The following table gives gap between filled and empty levels and defect formation energy for 8 point defects in crystals that contain oxygen. The values were obtained with PBE, as implemented in GPAW.

```
crystal    crystal structure                                             defect  gap between filled and empty levels (eV)  defect formation energy (eV)
Si3GeO8                 Cmmm  Ge-on-Si antisite (site 1 of 2), cell of 48 atoms                                       3.5                           3.0
Mg2SiGeO6                 R3  Ge-on-Mg antisite (site 1 of 2), cell of 40 atoms                                       2.6                           5.2
Cd2Sn3O8                C2/m                Sn-on-Cd antisite, cell of 26 atoms                                       0.8                           0.3
Mg2ZnCdO4             P4/mmm                Mg-on-Cd antisite, cell of 32 atoms                                       0.4                          -4.3
Zr3HfO8                I-42m         Zr vacancy (site 2 of 2), cell of 23 atoms                                       0.0                          16.0
YClO                  P4/nmm                   H interstitial, cell of 25 atoms                                       0.0                           3.8
Si2P2O                Cmc2_1                        P vacancy, cell of 29 atoms                                       0.0                           2.8
Zn2SnO4               spinel                Zn-on-Sn antisite, cell of 28 atoms                                       0.0                           3.2
```

The defect formation energy does not follow the gap between filled and empty levels in any clear way here. A mean gap between filled and empty levels of 2.0 eV is found for the 3 crystals that contain silicon, against 0.2 eV for the remaining ones. Energies of the neutral defects are referenced to the pure elements, with which atoms are exchanged.